# Effective electron mass and band gap for a set of crystals that contain gallium

We report here the effective electron mass and band gap of 8 crystals that contain gallium, each calculated with MS2 in VASP. For the geometries, we relied on an earlier relaxation with PBE.

\begin{tabular}{lrr}
\hline
crystal & electron mass (mₑ) & band gap (eV) \\
\hline
AlGaIn2As2P2 (P1) & 0.082 & 0.794 \\
Ga3InN4 (Pm) & 0.094 & 0.810 \\
ScGaInN3 (P3m1) & 0.132 & 0.859 \\
AlGa4N5 (I-4m2) & 0.171 & 1.981 \\
LiMg6GaO8 (P4/mmm) & 0.422 & 2.689 \\
Lu4AlGa3O12 (R3) & 0.332 & 3.460 \\
Al7GaN8 (P3m1) & 0.309 & 3.551 \\
Lu4Al3GaO12 (R3) & 0.391 & 4.073 \\
\hline
\end{tabular}

Across the table, effective electron mass and band gap broadly rise together. For LiMg6GaO8 and Al7GaN8, the trend does not hold: the effective electron mass is 0.422 mₑ for LiMg6GaO8 and 0.309 mₑ for Al7GaN8, whereas the band gap is 2.689 eV and 3.551 eV, respectively, so the band gap of LiMg6GaO8 is smaller. At 0.422 mₑ, the effective electron mass of LiMg6GaO8 is the largest in the table. That of AlGaIn2As2P2, 0.082 mₑ, is the smallest.